For 10 crystals that contain platinum, I computed the maximum zone-centre phonon frequency without LO shift, bulk modulus, shear modulus and volume per atom with UPET 0.3.1 at the PET-OMAD-S level, and the results are collected in the following table.

| crystal | structure | max. phonon at Γ, no LO shift (cm⁻¹) | bulk modulus (GPa) | shear modulus (GPa) | volume per atom (Å³) |
|---|---|---|---|---|---|
| LiZnPt2 | P4/mmm | 460.65 | 149.3 | 57.7 | 13.12 |
| Nb5Pt3Si8 | Pm | 451.10 | 176.0 | 56.8 | 14.97 |
| GaPt6Sb | P4/mmm | 180.36 | 206.0 | 54.4 | 15.52 |
| Tl2Pt10AsP | Pmmm | 319.02 | 205.5 | 53.5 | 16.16 |
| Sc2Zn2CdPt | Amm2 | 288.95 | 106.5 | 47.0 | 17.27 |
| CdPt2 | cubic Laves | 264.19 | 183.3 | 47.0 | 17.15 |
| AuPt7 | Fm-3m | 198.33 | 244.8 | 41.0 | 15.22 |
| Zn3Pt4Ge3 | P2/m | 238.06 | 144.3 | 40.9 | 16.22 |
| Pt3PbS4 | Pmmm | 443.35 | 83.9 | 12.3 | 20.95 |
| PtPb4 | Ccce | 110.60 | 43.6 | 7.8 | 27.16 |

The volume per atom ranges from 13.12 Å³ for LiZnPt2 to 27.16 Å³ for PtPb4. Where one crystal has a higher shear modulus than another, its volume per atom is in most cases smaller. Compared with AuPt7, Tl2Pt10AsP has a higher shear modulus, 53.5 GPa against 41.0 GPa. Its volume per atom, however, is larger: 16.16 Å³ for Tl2Pt10AsP and 15.22 Å³ for AuPt7.